**Summary of distance to the site's neighbours, change in volume per atom and maximum gap near the Fermi level for point defects in crystals that contain cadmium**

This memo collects calculated distance to the site's neighbours, change in volume per atom and maximum gap near the Fermi level for 10 point defects in crystals that contain cadmium. The calculations were run with PBEsol in Quantum ESPRESSO.

```
crystal,crystal structure,defect,mean distance to neighbours (Å),change in volume (%),max. gap near the Fermi level (eV)
ZnCdC2O6,R-3,12.5% Ga,1.765,2.817,2.9
ZrCdO3,R3c,"Hf-doped, cell of 30 atoms",2.092,-0.240,2.5
CdO,zinc blende,25% Y,2.148,3.309,0.8
MgCdF4,Cmmm,"25% O, +1.5% biaxial strain in the (010) plane",2.241,0.379,2.4
CsCdF3,cubic perovskite,"Hg-doped, cell of 35 atoms",2.296,1.034,2.5
Al2CdS4,I-4,"Au-doped, cell of 35 atoms",2.446,-0.550,2.0
Cd2TeS,P3m1,12.5% Al,2.551,-0.524,0.3
Cd5Te4Se,R3m,"Zn-doped, cell of 30 atoms",2.582,-1.293,0.3
Cd3Te2Se,P3m1,"As-doped, cell of 36 atoms",2.594,-0.350,0.3
CdTe,I-4m2,"Ag-doped, +0.75% biaxial strain in the (001) plane, cell of 32 atoms",2.739,-0.789,0.5
```

At the upper end of the distance to the site's neighbours values is Ag-doped CdTe, with 2.739 Å. At the lower end is ZnCdC2O6 with 12.5% Ga, with 1.765 Å. The distance to the site's neighbours and the maximum gap near the Fermi level mostly move in opposite directions. A crystal with a larger distance to the site's neighbours usually has a smaller maximum gap near the Fermi level. Compare Hg-doped CsCdF3 and CdO with 25% Y: the distance to the site's neighbours is larger for Hg-doped CsCdF3 (2.296 Å as opposed to 2.148 Å), yet the maximum gap near the Fermi level of Hg-doped CsCdF3 is larger, at 2.5 eV against 0.8 eV. The same departure from the tendency is seen for Ag-doped CdTe relative to Cd2TeS with 12.5% Al. Ag-doped CdTe has a larger distance to the site's neighbours, 2.739 Å as opposed to 2.551 Å. Its maximum gap near the Fermi level is nevertheless larger, at 0.5 eV compared with 0.3 eV for Cd2TeS with 12.5% Al. The 3 crystals that contain oxygen have a mean distance to the site's neighbours of 2.002 Å. For the others, the mean is 2.493 Å.